Using LAK in VASP, we computed the maximum gap near the Fermi level and distance to the site's neighbours of 6 point defects in crystals that contain phosphorus. The table summarizes what came out.

```
crystal     crystal structure                                             defect  max. gap near the Fermi level (eV)  mean distance to neighbours (Å)
In5AsP4                   R3m                                            8.33% S                                 0.7                             2.69
Al3Ga3AsP5               Pmm2                         Sn-doped, cell of 24 atoms                                 0.8                             2.63
In5As2P3                I-4m2                                             10% Si                                 0.8                             2.37
Al3GaSb2P2              P-4m2                         Sn-doped, cell of 32 atoms                                 1.2                             2.65
Al4AsP3                 P-4m2  12.5% Ge, +1.5% biaxial strain in the (001) plane                                 1.6                             2.52
Ca3PCl3                 Pm-3m                         Se-doped, cell of 28 atoms                                 2.6                             2.94
```

The largest distance to the site's neighbours in the table belongs to Se-doped Ca3PCl3, and the smallest distance to the site's neighbours belongs to In5As2P3 with 10% Si. Comparing the maximum gap near the Fermi level column with the distance to the site's neighbours column, we find no clear pattern between the two.